For 18 crystals of four elements, the volume per atom and density were obtained from SevenNet-0+D3(BJ) calculations carried out in SevenNet 0.13.0, and the results are compiled below.

```json
[
  {"crystal": "La3AgGeS7 (P6_3)", "volume per atom (Å³)": 22.47, "density (g/cm³)": 5.1},
  {"crystal": "W2Mo2TeSe7 (P3m1)", "volume per atom (Å³)": 20.71, "density (g/cm³)": 8.3},
  {"crystal": "Ba3HfSn2O9 (P4/mmm)", "volume per atom (Å³)": 14.48, "density (g/cm³)": 7.4},
  {"crystal": "Zn2GeSnO6 (R3)", "volume per atom (Å³)": 10.88, "density (g/cm³)": 6.4},
  {"crystal": "La2ScAlO6 (R-3)", "volume per atom (Å³)": 12.04, "density (g/cm³)": 6.1},
  {"crystal": "ZrAl2PbO6 (R32)", "volume per atom (Å³)": 10.47, "density (g/cm³)": 7.1},
  {"crystal": "Ba2HfTiO6 (Amm2)", "volume per atom (Å³)": 13.99, "density (g/cm³)": 7.1},
  {"crystal": "Ba2AlGa3O8 (P3)", "volume per atom (Å³)": 15.93, "density (g/cm³)": 4.8},
  {"crystal": "Sr2HfTiO6 (P4/mmm)", "volume per atom (Å³)": 13.00, "density (g/cm³)": 6.4},
  {"crystal": "LaScAl2O6 (R32)", "volume per atom (Å³)": 10.27, "density (g/cm³)": 5.4},
  {"crystal": "LaGdPt2Bi2 (P-4m2)", "volume per atom (Å³)": 26.09, "density (g/cm³)": 11.7},
  {"crystal": "SrZnAsF (P4/nmm)", "volume per atom (Å³)": 18.77, "density (g/cm³)": 5.5},
  {"crystal": "Y2ScAlO6 (C2/m)", "volume per atom (Å³)": 11.37, "density (g/cm³)": 5.0},
  {"crystal": "AlGaIn2N4 (R3m)", "volume per atom (Å³)": 13.28, "density (g/cm³)": 6.0},
  {"crystal": "SiSnN2O (Cc)", "volume per atom (Å³)": 15.12, "density (g/cm³)": 4.2},
  {"crystal": "Cs2InAgI6 (Fm-3m)", "volume per atom (Å³)": 41.06, "density (g/cm³)": 5.1},
  {"crystal": "MgCd2HgTe4 (Pm)", "volume per atom (Å³)": 34.45, "density (g/cm³)": 5.8},
  {"crystal": "Ga6In2Te3Se5 (P3m1)", "volume per atom (Å³)": 27.89, "density (g/cm³)": 5.3}
]
```

- For the crystals considered here, density and volume per atom vary largely independently of each other.
- The mean atomic mass, in u, is divided by the volume per atom, in Å³, to give the density, which is converted to g/cm³ by multiplication by 1.6605.
- The mean volume per atom is 12.75 Å³ for the 10 members that contain oxygen and 25.59 Å³ for the remainder of the set.
- The upper end of the volume per atom range is occupied by Cs2InAgI6 (41.06 Å³) and the lower end by LaScAl2O6 (10.27 Å³).
- Similar densities are obtained for Y2ScAlO6 and Cs2InAgI6 (5.0 g/cm³ against 5.1 g/cm³), whereas their volumes per atom are clearly distinct (11.37 Å³ against 41.06 Å³).

Whether all of these crystals can be synthesised is not established by calculations of this kind, and some are known only in theory.